Defect formation energy and maximum shift of a host atom for a set of point defects in crystals that contain molybdenum

The values of defect formation energy and maximum shift of a host atom below were calculated, not measured. They cover 17 point defects in crystals that contain molybdenum and were obtained with PBE+D3(BJ) in the unnamed code.

```
crystal     crystal structure                                                                         defect  defect formation energy (eV)  max. shift of a host atom (Å)
NbWMo2S8                 Imm2                                                   Mo vacancy, cell of 23 atoms                           6.4                           0.58
W2Mo2Se7S                  Cm                                     Mo vacancy (site 1 of 2), cell of 23 atoms                           5.1                           0.50
TiTaMo2S8                Pmm2                               S-on-Mo antisite (site 1 of 2), cell of 24 atoms                           4.0                           0.19
VMoTe2S2                 P3m1                                                    V vacancy, cell of 23 atoms                           2.9                           0.15
Mo2SeS3                  P3m1                               S-on-Mo antisite (next to 6 S), cell of 24 atoms                           6.2                           0.14
Mo4TeSe4S3               P3m1                                     Mo vacancy (site 2 of 4), cell of 47 atoms                           5.6                           0.12
Mo4Se5S3                   Cm                                     Se vacancy (site 2 of 5), cell of 23 atoms                           2.9                           0.09
W3MoTe4S4                  Pm                                      S vacancy (site 4 of 4), cell of 23 atoms                           3.6                           0.09
ReMo3S8                  Imm2                              Re-on-Mo antisite (site 1 of 2), cell of 24 atoms                           1.7                           0.08
WMo3Se4S4                  Cm                                     Se vacancy (site 4 of 4), cell of 23 atoms                           3.1                           0.06
TaMo3Se2S6                 Pm                                      S vacancy (site 5 of 6), cell of 23 atoms                           3.6                           0.06
WMo3Se3S5                  Cm                                     Se vacancy (site 2 of 3), cell of 23 atoms                           2.9                           0.06
VMo3SeS7                   Cm                               Se-on-S antisite (site 3 of 7), cell of 24 atoms                           0.5                           0.05
MoSeS                   P-6m2                                                    S vacancy, cell of 23 atoms                           3.5                           0.05
VMoS4                   P-3m1                                      S vacancy (site 4 of 4), cell of 47 atoms                           3.3                           0.04
Mo2TeSe3                 P3m1  Se-on-Te antisite, −1.5% biaxial strain in the (0001) plane, cell of 24 atoms                          -0.8                           0.03
TaMoS4                  P-6m2                                            Ta-on-Mo antisite, cell of 24 atoms                          -0.6                           0.03
```

Averaged over the 5 crystals that contain tungsten, the maximum shift of a host atom is 0.26 Å. The remaining crystals give 0.09 Å. On the whole, the defect formation energy follows the maximum shift of a host atom upward. The tendency does not hold for the V vacancy in VMoTe2S2 and the S vacancy in TaMo3Se2S6. The V vacancy in VMoTe2S2 has a larger maximum shift of a host atom (0.15 Å vs. 0.06 Å). Its defect formation energy is nonetheless lower (2.9 eV vs. 3.6 eV). Each defect is neutral. Its energy is given for atoms exchanged with the pure elements.